### Sheets that contain oxygen: ionisation energy, band gap and electron affinity

Calculated with PBE0@PBE in GPAW 26.7.0, the ionisation energy, band gap and electron affinity of 9 sheets that contain oxygen are collected in the table below. Structures used here come from an earlier relaxation with PBE+D3(BJ).

```
crystal           form  ionisation energy (eV)  band gap (eV)  electron affinity (eV)
AlOF          2 layers                   9.648           8.15                     1.5
YIO       single layer                   7.246           5.31                     1.9
SnPbO2        4 layers                   4.167           1.95                     2.2
SnO           2 layers                   6.138           3.49                     2.6
CdBiClO2  single layer                   8.181           5.02                     3.2
ZrMo2O8   single layer                  10.371           5.75                     4.6
PtO2          4 layers                   8.501           3.64                     4.9
IO3           2 layers                   9.604           4.06                     5.5
LiIO4         5 layers                  10.307           4.49                     5.8
```

Crystals with a larger band gap mostly have a higher ionisation energy as well. Compare YIO and IO3. Although the band gap of YIO is larger (5.31 eV against 4.06 eV), its ionisation energy (7.246 eV) is lower than the 9.604 eV of IO3. The band gap ranges from 1.95 eV for SnPbO2 to 8.15 eV for AlOF.